### Computed gap between filled and empty levels and maximum atomic spin moment across point defects in crystals that contain selenium

Calculated gap between filled and empty levels and maximum atomic spin moment for 13 point defects in crystals that contain selenium (r2SCAN+D3(BJ), the unnamed code). These calculations use geometries relaxed earlier with r2SCAN.

```
crystal      crystal structure                             defect  gap between filled and empty levels (eV)  max. spin moment of an atom (μB)
MgSe               zinc blende         Mo-doped, cell of 54 atoms                                     0.000                             2.913
Zn4SeS3                  P-43m         In-doped, cell of 32 atoms                                     0.000                             0.166
Zn5Be2Se3S4                R3m  Zn interstitial, cell of 57 atoms                                     0.130                             0.000
Mg6Se5S                   C2/m         Sb-doped, cell of 48 atoms                                     0.227                             0.346
Zn4CdTe4Se                Imm2         Sb-doped, cell of 50 atoms                                     0.662                             0.336
Mg2ZnSe2S                I-4m2                           11.1% As                                     0.387                             0.326
Ga2SeS2                 I4_1md         Sn-doped, cell of 30 atoms                                     0.519                             0.223
CdSe                  wurtzite         Sn-doped, cell of 36 atoms                                     0.000                             0.487
CaSeO4                  I4_1/a          H-doped, cell of 24 atoms                                     1.636                             0.428
InCuSe2                  I-42d         Ta-doped, cell of 32 atoms                                     0.000                             1.091
In4SeS5                     C2         Cd-doped, cell of 40 atoms                                     0.000                             0.136
VSeO4                   P2_1/c       Se vacancy, cell of 47 atoms                                     0.175                             0.700
GeSnSeS3                    P1         Br-doped, cell of 36 atoms                                     0.627                             0.158
```

Sorting by gap between filled and empty levels does not put the maximum atomic spin moment in any recognisable order. The 3 crystals that contain magnesium have a mean maximum atomic spin moment of 1.195 μB, the others one of 0.372 μB.